For 19 crystals of four elements, the band gaps were calculated at the PBE0 level using the unnamed plane-wave code. The results are collected in the following table. These calculations start from structures relaxed with PBEsol. The mean atomic mass column is derived from the formula of each crystal, not calculated.

| crystal | mean atomic mass (u) | band gap (eV) |
|---|---|---|
| Pb5Te2Se2S (R3m) | 148 | 1.36 |
| ZnHgPb2S4 (Cm) | 101 | 1.97 |
| W2MoSiGe5 (C2) | 95 | 0.00 |
| Zn3Hg3Se2S4 (P1) | 90 | 1.88 |
| ZnCd2HgS4 (Cm) | 77 | 2.05 |
| ZrTiPb2O6 (Pmm2) | 65 | 4.11 |
| Ba6SiSnO10 (I-42m) | 63 | 4.13 |
| Cs2RbInF6 (Fm-3m) | 58 | 8.34 |
| NaLiCu2Se2 (Immm) | 52 | 2.59 |
| NaY2CuS4 (Cmcm) | 49 | 2.55 |
| Zr2TiSn3O9 (Amm2) | 49 | 3.81 |
| Ta2NbVO10 (Pmm2) | 48 | 2.90 |
| LuYAl2O6 (I-42m) | 41 | 6.22 |
| Sr2ZrTiO6 (Fm-3m) | 41 | 4.75 |
| Li2TaNbO6 (R-3) | 38 | 5.08 |
| Li2Cu2NCl (Immm) | 32 | 3.45 |
| NaLiNb2O6 (R3) | 31 | 5.34 |
| Na2Al3AgO6 (C2/m) | 28 | 4.62 |
| Sc2Al3GaN6 (Cm) | 27 | 4.97 |

In general, the larger the band gap, the lower the mean atomic mass, although the trend is not strict. An exception: Cs2RbInF6 has a larger band gap than Li2Cu2NCl (8.34 eV and 3.45 eV), but the mean atomic mass of Cs2RbInF6, 58 u, is higher than that of Li2Cu2NCl, 32 u. Another counterexample follows from the values for ZrTiPb2O6 and NaY2CuS4. The band gap is 4.11 eV for ZrTiPb2O6 and 2.55 eV for NaY2CuS4, and the mean atomic mass is 65 u for ZrTiPb2O6 and 49 u for NaY2CuS4, so ZrTiPb2O6 has the larger band gap but its mean atomic mass is higher. Split the table into the 5 crystals that contain sulfur and the rest. The mean band gap is 1.96 eV for the first group and 4.31 eV for the second.